### Calculated densities of states near the Fermi level for crystals that contain niobium

The table below gives the densities of states near the Fermi level of 9 crystals that contain niobium, calculated with r2SCAN in GPAW. Note on method: the structures were relaxed with PBEsol ahead of, and independently of, the calculations reported here. The mean atomic mass is not a calculated result but follows directly from the chemical formula.

```
crystal	DOS within 0.2 eV of the Fermi level (states/eV per atom)	mean atomic mass (u)
Sr2TiNbO6 (P4/mmm)	0.2	41.2
NbO2 (rutile)	0.5	41.6
KLaZrNbO6 (F-43m)	0.2	45.8
NbAlCu2 (Heusler)	0.7	61.7
TiNb (Cmmm)	1.5	70.4
HfNbN2 (P-6m2)	0.4	74.9
NbWCN (P3m1)	0.1	75.7
TaNb3Se6 (Pm)	0.4	93.3
TaNb (Cmmm)	1.3	136.9
```

Within this set, knowing the mean atomic mass of a crystal says little about its density of states near the Fermi level. A mean density of states near the Fermi level of 0.3 states/eV per atom is found for the 3 crystals that contain oxygen, and one of 0.7 states/eV per atom for those that do not. The highest density of states near the Fermi level in the table belongs to TiNb (1.5 states/eV per atom). The lowest density of states near the Fermi level belongs to NbWCN (0.1 states/eV per atom).